# Crystals of three elements: computed mean nearest-neighbour distance and density

Listed here are the mean nearest-neighbour distance and density of 8 crystals of three elements. All values were obtained from optB88-vdW calculations run in SIESTA 5.4.2.

| crystal | structure | mean nearest-neighbour distance (Å) | density (g/cm³) |
|---|---|---|---|
| TaNbN2 | Imm2 | 2.237 | 11.40 |
| YPtBi | half-Heusler | 2.925 | 10.62 |
| Bi2SO2 | R-3m | 2.474 | 8.11 |
| AuP2I | Pmma | 2.521 | 6.45 |
| ReSnS4 | P2/m | 2.444 | 5.75 |
| AlInO3 | R32 | 1.998 | 5.71 |
| SnPb3I8 | P3m1 | 3.270 | 5.71 |
| In2AsP | P3m1 | 2.625 | 4.90 |

In this set of crystals, mean nearest-neighbour distance and density do not appear to be related in any clear way. The highest density in the table is found for TaNbN2 (11.40 g/cm³), and the lowest density for In2AsP (4.90 g/cm³).